## Calculated minimum optical phonon frequency, maximum zone-centre phonon frequency without LO shift, mean nearest-neighbour distance and formation energy for crystals of three elements

We calculated the minimum optical phonon frequency, maximum zone-centre phonon frequency without LO shift, mean nearest-neighbour distance and formation energy of 16 crystals of three elements with SevenNet-0, using SevenNet 0.13.0. The results are listed below.

<table>
<tr><th>crystal</th><th>structure</th><th>min. optical phonon at Γ (cm⁻¹)</th><th>max. phonon at Γ, no LO shift (cm⁻¹)</th><th>mean nearest-neighbour distance (Å)</th><th>formation energy (eV/atom)</th></tr>
<tr><td>ZrTiH2</td><td>Pmmm</td><td>99</td><td>1483.49</td><td>1.9176</td><td>−0.3935</td></tr>
<tr><td>In3BN4</td><td>Pm</td><td>−441</td><td>872.98</td><td>1.8866</td><td>0.0587</td></tr>
<tr><td>TaSiC2</td><td>P-4m2</td><td>175</td><td>681.63</td><td>1.9562</td><td>−0.0478</td></tr>
<tr><td>Ba2TeO5</td><td>C2/c</td><td>36</td><td>665.39</td><td>2.1275</td><td>−2.0987</td></tr>
<tr><td>TlAgO2</td><td>R-3m</td><td>61</td><td>506.02</td><td>2.1566</td><td>−0.5185</td></tr>
<tr><td>Ca2Br2O</td><td>Cmmm</td><td>−47</td><td>398.87</td><td>2.6204</td><td>−2.2767</td></tr>
<tr><td>Ti3Pb2S2</td><td>R-3m</td><td>60</td><td>371.85</td><td>2.5926</td><td>−0.6659</td></tr>
<tr><td>Ga6AsP5</td><td>R3</td><td>80</td><td>317.62</td><td>2.3899</td><td>−0.4148</td></tr>
<tr><td>In8As5P3</td><td>Pm</td><td>46</td><td>302.68</td><td>2.6100</td><td>−0.2221</td></tr>
<tr><td>AlIn4Sb5</td><td>I-4</td><td>48</td><td>265.20</td><td>2.7939</td><td>−0.1283</td></tr>
<tr><td>LiErAg2</td><td>P4/mmm</td><td>16</td><td>252.98</td><td>3.0185</td><td>−0.2268</td></tr>
<tr><td>Mg10AlBi</td><td>C2</td><td>46</td><td>214.31</td><td>3.1032</td><td>−0.0131</td></tr>
<tr><td>AlInPd</td><td>half-Heusler</td><td>140</td><td>184.13</td><td>2.6908</td><td>−0.4957</td></tr>
<tr><td>Ga2PbTe4</td><td>I-4m2</td><td>−98</td><td>182.38</td><td>2.7837</td><td>−0.1523</td></tr>
<tr><td>NaAg4Sn2</td><td>R-3m</td><td>29</td><td>169.00</td><td>2.8937</td><td>−0.0876</td></tr>
<tr><td>NiAu2Sn3</td><td>R-3c</td><td>26</td><td>165.98</td><td>2.7302</td><td>−0.1735</td></tr>
</table>

The maximum zone-centre phonon frequency without LO shift is highest for ZrTiH2, at 1483.49 cm⁻¹, and lowest for NiAu2Sn3, at 165.98 cm⁻¹. Compared pair by pair, the crystal whose maximum zone-centre phonon frequency without LO shift is higher usually has the smaller mean nearest-neighbour distance. LiErAg2 and NiAu2Sn3 go against this tendency. LiErAg2 has the higher maximum zone-centre phonon frequency without LO shift (252.98 cm⁻¹ against 165.98 cm⁻¹), yet its mean nearest-neighbour distance is larger: 3.0185 Å against 2.7302 Å. A negative frequency in the table stands for an imaginary frequency. It means that the structure is not stable in this form.